# Ionisation energy, electron affinity and band gap for films that contain silicon

The ionisation energy, electron affinity and band gap below were calculated for 10 films that contain silicon with revPBE, using SIESTA 5.4.2. The geometries come from an earlier relaxation with PBE.

```
crystal           crystal structure              film  ionisation energy (eV)  electron affinity (eV)  band gap (eV)
BaAl2Si2(010)                  Pnma             8.5 Å                     3.3                     2.8          0.470
CaAl2SiPb(11-20)               P3m1             4.3 Å                     3.9                     3.1          0.748
SiGe3(11-20)                   P3m1  12.0 Å, H-capped                     4.4                     3.3          1.075
Si2GeC(11-20)                   R3m             3.5 Å                     4.6                     4.1          0.557
Ti2SiTe6(010)                  C2/m             7.3 Å                     4.9                     4.5          0.429
SiC(110)                zinc blende  13.9 Å, H-capped                     5.0                     3.3          1.732
ZnSiO3(100)                    C2/m            19.9 Å                     6.1                     4.6          1.588
SiGeN2O(100)                   P2_1            19.3 Å                     6.6                     3.6          3.009
TiSiO4(110)                  I4_1md             6.6 Å                     7.4                     5.4          2.043
SiGeO4(100)                    Cmmm             6.1 Å                     8.0                     5.0          3.017
```

The largest band gap belongs to SiGeO4(100) (3.017 eV), the smallest to Ti2SiTe6(010) (0.429 eV). Crystals with a larger band gap mostly have a higher ionisation energy as well. Against this tendency, the band gap of CaAl2SiPb(11-20) exceeds that of Ti2SiTe6(010) (0.748 eV against 0.429 eV), while its ionisation energy is lower: 3.9 eV against 4.9 eV. The 4 entries that contain oxygen average 2.414 eV in band gap, against 0.835 eV for all other entries.